Calculated values (EAM, LAMMPS) of the mean nearest-neighbour distance and density are listed for 16 crystals that contain gold. Unlike the other columns, the mean atomic mass is not a result of the calculations but of the formula.

```
crystal	mean nearest-neighbour distance (Å)	density (g/cm³)	mean atomic mass (u)
Ag3Au2 (R-3m)	2.864	14.16	143.51
Au3Pt2 (R-3m)	2.813	18.70	196.21
AlAu2 (I4/mmm)	2.829	13.41	140.31
Ni3Au (R-3m)	2.532	12.15	93.26
CuAu (Amm2)	2.619	14.29	130.26
FeCo2Au4 (R-3m)	2.674	15.64	137.37
Au3Pd5 (I4/mmm)	2.800	14.99	140.38
Al12AgAu3 (Im-3m)	2.863	6.32	63.91
FeCoCuAu (Pmm2)	2.507	12.27	93.82
Ni2CuAu5 (P2/m)	2.703	16.07	145.72
Au2Pb (cubic Laves)	2.980	15.77	200.38
TiAu (WC type)	2.933	11.37	122.42
Ag2Au (C2/c)	2.840	13.61	137.57
CuAu2 (C2/c)	2.707	17.05	152.50
AuPd (P2/m)	2.807	15.90	151.69
Ag5Au3 (Pm)	2.848	13.82	141.28
```

Mean atomic mass and density mostly rise together: a higher mean atomic mass usually means a higher density. Counterexample: Ag5Au3 and FeCo2Au4. Mean atomic mass: 141.28 u and 137.37 u. Density: 13.82 g/cm³ and 15.64 g/cm³. So Ag5Au3 has the higher mean atomic mass and yet the lower density.

Although the atoms of Ag5Au3 are heavier than those of FeCo2Au4, Ag5Au3 is less dense. Its volume per atom is 16.97 Å³, compared with 14.58 Å³ for FeCo2Au4, and this difference more than compensates for the greater mass. The tendency fails for AlAu2 and CuAu too: with 140.31 u against 130.26 u, AlAu2 has the higher mean atomic mass, but with 13.41 g/cm³ against 14.29 g/cm³, its density is lower than that of CuAu. AlAu2 has the heavier atoms but is still the less dense of the two. The reason is that its atoms take up more room: 17.37 Å³ per atom against 15.13 Å³ for CuAu. Density is the mean atomic mass divided by the volume per atom, so the larger volume outweighs the heavier atoms.